A comparison of mean nearest-neighbour distance, density and minimum direct gap across crystals of three elements

Calculations with HSE06 in VASP 6.6.1 provide the mean nearest-neighbour distance, density and minimum direct gap of 10 crystals of three elements, which are set out in the table below. The mean atomic mass listed in the table is not a result of the calculations but follows directly from the chemical formula.

```
crystal           mean nearest-neighbour distance (Å)  density (g/cm³)  mean atomic mass (u)  minimum direct gap (eV)
Ge2Bi2Te5 (Cm)                                  2.840              6.7                133.47                      0.6
Ge2Bi2Se5 (Cm)                                  2.642              6.3                106.45                      0.8
Ge2TeSe (R3m)                                   2.726              5.8                 87.96                      0.9
Mg2TeS (R-3m)                                   2.738              4.0                 52.07                      1.8
AlInP2 (I-42d)                                  2.416              3.7                 50.94                      2.4
TlPbBr3 (I4/mcm)                                3.099              5.6                130.26                      2.7
ZnGeO3 (Amm2)                                   1.795              4.3                 37.20                      3.4
Rb2PtCl6 (Fm-3m)                                2.602              3.7                 64.30                      3.5
ZnBeSe2 (I-42d)                                 2.296              4.9                 58.08                      3.6
GaCuO2 (R-3m)                                   1.893              6.2                 41.32                      3.8
```

The largest mean nearest-neighbour distance in the table is found for TlPbBr3, namely 3.099 Å, and the smallest for ZnGeO3, namely 1.795 Å. There is a general tendency for the mean atomic mass to increase along with the mean nearest-neighbour distance: a larger mean nearest-neighbour distance usually goes together with a higher mean atomic mass. Mg2TeS runs against this tendency: its mean nearest-neighbour distance of 2.738 Å is larger than that of Ge2Bi2Se5 (2.642 Å), yet its mean atomic mass, 52.07 u, is lower than the 106.45 u found for Ge2Bi2Se5.